For 11 crystals of two elements, shear modulus, elastic constant C44 and transverse speed of sound were computed at the EAM level with LAMMPS 22 Jul 2025, as listed below.

| crystal | structure | shear modulus (GPa) | C44 (GPa) | transverse speed of sound (km/s) |
|---|---|---|---|---|
| Ag3Pt | P6_3/mmc | 42 | 31 | 1.77 |
| NiPd | WC type | 46 | 35 | 2.10 |
| CuAg | P3m1 | 46 | 36 | 2.17 |
| Cu4Ag5 | I4/mmm | 35 | 54 | 1.91 |
| Fe4Ni | R-3m | 68 | 58 | 2.91 |
| Fe3Pd | Cu3Au type | 46 | 79 | 2.27 |
| NiPd | P4/mmm | 49 | 79 | 2.18 |
| Ni2Pd | I4/mmm | 54 | 82 | 2.33 |
| CuPt7 | Fm-3m | 74 | 95 | 1.90 |
| NiPt3 | Cu3Au type | 74 | 96 | 1.96 |
| FeNi7 | Fm-3m | 78 | 122 | 2.97 |

FeNi7 has the highest elastic constant C44 in the table, 122 GPa, and Ag3Pt the lowest, 31 GPa. A higher shear modulus tends to go with a higher elastic constant C44 in this set. Counterexample: NiPd (WC type), shear modulus 46 GPa, elastic constant C44 35 GPa, against Cu4Ag5, shear modulus 35 GPa, elastic constant C44 54 GPa. The shear modulus is higher for NiPd (WC type), the elastic constant C44 lower. Mean elastic constant C44: 40 GPa for the 3 entries that contain silver, 81 GPa for the rest.